The mean nearest-neighbour distance and effective hole mass of 17 crystals that contain strontium are tabulated below. I obtained them from calculations with r2SCAN+rVV10, carried out in the unnamed plane-wave code. Unlike the calculated columns, the mean atomic mass needs nothing beyond the formula.

```json
[
  {"crystal": "SrSnBr4", "structure": "P4/nmm", "mean nearest-neighbour distance (Å)": 2.94, "mean atomic mass (u)": 87.7, "hole mass (mₑ)": 1.05},
  {"crystal": "Sr2Ca2BiSbO", "structure": "I4mm", "mean nearest-neighbour distance (Å)": 2.77, "mean atomic mass (u)": 86.0, "hole mass (mₑ)": 0.27},
  {"crystal": "SrPbO2", "structure": "Pmc2_1", "mean nearest-neighbour distance (Å)": 2.38, "mean atomic mass (u)": 81.7, "hole mass (mₑ)": 0.41},
  {"crystal": "BaSrCa2Sb2O", "structure": "I4mm", "mean nearest-neighbour distance (Å)": 2.79, "mean atomic mass (u)": 80.7, "hole mass (mₑ)": 0.25},
  {"crystal": "SrHf2PbO6", "structure": "Imm2", "mean nearest-neighbour distance (Å)": 2.17, "mean atomic mass (u)": 74.8, "hole mass (mₑ)": 1.79},
  {"crystal": "SrPtS2O", "structure": "Cmcm", "mean nearest-neighbour distance (Å)": 2.38, "mean atomic mass (u)": 72.6, "hole mass (mₑ)": 1.97},
  {"crystal": "SrHfSnPbO6", "structure": "Pmmm", "mean nearest-neighbour distance (Å)": 2.20, "mean atomic mass (u)": 68.8, "hole mass (mₑ)": 0.62},
  {"crystal": "Sr3PbO4", "structure": "Amm2", "mean nearest-neighbour distance (Å)": 2.45, "mean atomic mass (u)": 66.8, "hole mass (mₑ)": 0.31},
  {"crystal": "SrHfTiPbO6", "structure": "Pmmm", "mean nearest-neighbour distance (Å)": 2.14, "mean atomic mass (u)": 61.7, "hole mass (mₑ)": 0.50},
  {"crystal": "Sr2HfSnO6", "structure": "Fm-3m", "mean nearest-neighbour distance (Å)": 2.20, "mean atomic mass (u)": 56.8, "hole mass (mₑ)": 1.20},
  {"crystal": "Sr2ZrHfO6", "structure": "Fm-3m", "mean nearest-neighbour distance (Å)": 2.23, "mean atomic mass (u)": 54.1, "hole mass (mₑ)": 1.28},
  {"crystal": "Sr2HfGeO6", "structure": "Fm-3m", "mean nearest-neighbour distance (Å)": 2.08, "mean atomic mass (u)": 52.2, "hole mass (mₑ)": 1.18},
  {"crystal": "SrMgMoPbO6", "structure": "I-4", "mean nearest-neighbour distance (Å)": 2.07, "mean atomic mass (u)": 51.1, "hole mass (mₑ)": 1.29},
  {"crystal": "SrSc2HfO6", "structure": "Imm2", "mean nearest-neighbour distance (Å)": 2.07, "mean atomic mass (u)": 45.2, "hole mass (mₑ)": 1.23},
  {"crystal": "Sr3CaNb2O9", "structure": "P-3m1", "mean nearest-neighbour distance (Å)": 2.13, "mean atomic mass (u)": 42.2, "hole mass (mₑ)": 1.50},
  {"crystal": "SrMnTeO6", "structure": "P312", "mean nearest-neighbour distance (Å)": 1.97, "mean atomic mass (u)": 40.7, "hole mass (mₑ)": 2.74},
  {"crystal": "SrNb6O16", "structure": "Amm2", "mean nearest-neighbour distance (Å)": 1.96, "mean atomic mass (u)": 39.2, "hole mass (mₑ)": 2.50}
]
```

Crystals with a larger mean nearest-neighbour distance tend to have a smaller effective hole mass, though not in every case. I find that SrPtS2O and Sr2HfGeO6 break the tendency. SrPtS2O has the larger mean nearest-neighbour distance (2.38 Å to 2.08 Å), while its effective hole mass, 1.97 mₑ, is larger than that of Sr2HfGeO6, 1.18 mₑ. A further counterexample is SrHf2PbO6 compared with SrSc2HfO6. The mean nearest-neighbour distance of SrHf2PbO6 is larger (2.17 Å vs. 2.07 Å), while its effective hole mass of 1.79 mₑ is larger than the 1.23 mₑ I computed for SrSc2HfO6. No crystal in the table exceeds SrMnTeO6 in effective hole mass (2.74 mₑ), and none falls below BaSrCa2Sb2O (0.25 mₑ).